### Table of minimum optical phonon frequency and elastic constant C12 for crystals of two elements

For 7 crystals of two elements I computed the minimum optical phonon frequency and elastic constant C12 using GFN1-xTB as implemented in tblite. The values are collected below.

| crystal | min. optical phonon at Γ (cm⁻¹) | C12 (GPa) |
|---|---|---|
| NiRu7 (Im-3m) | −249 | 247.1 |
| TiRh7 (Fm-3m) | 104 | 127.7 |
| Ge3C (P-6m2) | 44 | 67.8 |
| Ge5Sn3 (P-43m) | 34 | 54.7 |
| Si5Ge7 (P3) | 60 | 52.8 |
| Ge7Sn5 (P3) | 30 | 51.5 |
| Si9Sn (I-4m2) | 55 | 38.9 |

There is no clear tendency linking the elastic constant C12 to the minimum optical phonon frequency among these crystals. TiRh7 has the highest minimum optical phonon frequency in the table, 104 cm⁻¹, and NiRu7 the lowest, −249 cm⁻¹.

A negative value in this table of phonon frequencies stands for an imaginary frequency. I take that to mean the structure is not stable in this form.